# Maximum atomic spin moment and gap between filled and empty levels of point defects in crystals that contain oxygen

For 19 point defects in crystals that contain oxygen, the maximum atomic spin moment and gap between filled and empty levels were calculated with RPBE, using VASP 6.6.1. The results are given in the following table. The crystal structures had been relaxed beforehand with a different method, PBE.

```
crystal     crystal structure                                                                  defect  max. spin moment of an atom (μB)  gap between filled and empty levels (eV)
Mg2SiO4                spinel                                              Al-doped, cell of 56 atoms                             0.078                                      0.00
Be2Al3GaO8                 Pm                                              Cd-doped, cell of 42 atoms                             0.463                                      0.00
AlGa3O6                    Cm                                              Pb-doped, cell of 30 atoms                             0.192                                      0.00
ZrHf3O8                  P2/m                              Hf vacancy (site 2 of 2), cell of 23 atoms                             0.584                                      0.00
LuScSi2O7                  C2                                              Cd-doped, cell of 44 atoms                             0.120                                      0.00
TiO2                 P4_2/mnm                                            Ti vacancy, cell of 47 atoms                             0.790                                      0.00
ScIn3O6                    R3                              In vacancy (site 1 of 3), cell of 29 atoms                             0.459                                      0.00
KSbO3                     R-3                                              Sn-doped, cell of 40 atoms                             0.110                                      0.00
NaAlO2                   R-3m  Al vacancy, +1.2% biaxial strain in the (0001) plane, cell of 27 atoms                             0.341                                      0.00
Ba2ScTaO6                Amm2                                                                 16.7% P                             0.323                                      0.00
ZnRh2O4                spinel                                            Rh vacancy, cell of 55 atoms                             0.103                                      0.02
Zr2SiGeO8                 I-4                              Zr vacancy (site 1 of 2), cell of 23 atoms                             0.504                                      0.03
KNbO3                    P4mm                                            Nb vacancy, cell of 29 atoms                             0.781                                      0.05
HfO2                   P2_1/c                                              Bi-doped, cell of 24 atoms                             0.168                                      0.08
Zr3HfO8                  Pmm2                                              Nb-doped, cell of 48 atoms                             0.742                                      0.32
YTaO4                    P2/c                                        H interstitial, cell of 25 atoms                             0.438                                      0.42
Sc2O3                    R-3c                                              As-doped, cell of 40 atoms                             0.333                                      0.75
SiO2                 P4_12_12                                            Si vacancy, cell of 23 atoms                             0.768                                      0.75
Al2P3H3O9              P6_3/m                                              Cl-doped, cell of 34 atoms                             0.282                                      1.23
```

Of all entries, the Ti vacancy in TiO2 has the largest maximum atomic spin moment (0.790 μB) and Al-doped Mg2SiO4 the smallest (0.078 μB). The values of the gap between filled and empty levels and of the maximum atomic spin moment appear unrelated in this table.